For 20 crystals that contain copper I calculated degrees of spin polarisation near the Fermi level with PBE. The runs were done in FLEUR MaX-R8.1, and the results are in the table. Unlike the other columns, mean atomic mass follows from the formula and was not calculated.

| crystal | structure | mean atomic mass (u) | degree of spin polarisation (%) |
|---|---|---|---|
| VCuS2 | P-3m1 | 45 | 92.0 |
| Ti2AlCu | P4/mmm | 47 | 12.8 |
| Al2Co2Cu | I4/mmm | 47 | 53.6 |
| MgTiCu2 | P4/mmm | 50 | 23.4 |
| AlCo2Cu | P-6m2 | 52 | 54.9 |
| AlNi6Cu | P4/mmm | 55 | 45.7 |
| TiFeCoCu | P4mm | 57 | 45.8 |
| TiCoCu2 | Pmmm | 58 | 19.3 |
| Fe2NiCu | P3m1 | 58 | 52.7 |
| Co2NiCu | Pmm2 | 60 | 68.7 |
| Co3NiCu2 | Cm | 60 | 66.5 |
| Co3Cu2 | P3m1 | 61 | 58.7 |
| NiCu | P4/nmm | 61 | 60.7 |
| CoCu3 | R-3m | 62 | 49.1 |
| Al2Cu3Ru3 | R-3m | 68 | 9.0 |
| Co2Cu2Ag | R3m | 71 | 66.0 |
| CoCu2Ag | P2/m | 73 | 63.2 |
| CoCu5Ag2 | P3m1 | 74 | 36.6 |
| NiCuRh | I4mm | 75 | 33.4 |
| InCoCu | P3m1 | 79 | 55.4 |

I see no consistent connection between degree of spin polarisation near the Fermi level and mean atomic mass in these data. For the 4 entries that contain titanium, the average degree of spin polarisation near the Fermi level comes to 25.3 %, and for the remainder to 54.1 %.